In VASP, we ran r2SCAN calculations on 8 sulfur-doped crystals that contain oxygen. The table holds the resulting gap between filled and empty levels, change in volume per atom and substitution energy.

| crystal | crystal structure | defect | gap between filled and empty levels (eV) | change in volume (%) | substitution energy (eV) |
|---|---|---|---|---|---|
| GaAgO2 | R-3m | S-doped, cell of 28 atoms | 1.09 | 4.16 | 2.9 |
| GaCuO2 | Pna2_1 | S-doped, cell of 32 atoms | 0.23 | 3.47 | 1.7 |
| YCuO2 | R-3m | S-doped, cell of 52 atoms | 2.94 | 1.62 | 3.0 |
| Zr2HfTiO8 | I-42m | S-doped, cell of 24 atoms | 2.84 | 8.36 | 4.3 |
| PbO2 | rutile | S-doped, cell of 24 atoms | 0.19 | 3.99 | 2.4 |
| Si3Bi2O9 | P6_3/m | S-doped, cell of 28 atoms | 3.87 | 5.86 | 4.2 |
| CsO | Immm | S-doped, cell of 32 atoms | 2.05 | 3.78 | 0.0 |
| AlAgO2 | P6_3/mmc | S-doped, cell of 32 atoms | 1.87 | 4.19 | 4.2 |

With 4.3 eV, the substitution energy of S-doped Zr2HfTiO8 is the highest in this table. The substitution energy of S-doped CsO, 0.0 eV, is the lowest. If you compare the substitution energy and the change in volume per atom column, you will see that a higher substitution energy mostly goes with a larger change in volume per atom. Not every pair fits. Take S-doped YCuO2 (substitution energy 3.0 eV, change in volume per atom 1.62 %) and S-doped PbO2 (substitution energy 2.4 eV, change in volume per atom 3.99 %): S-doped YCuO2 has the higher substitution energy, yet its change in volume per atom is smaller.

In these calculations the defects are neutral, and the energies assume that atoms are exchanged with the pure elements.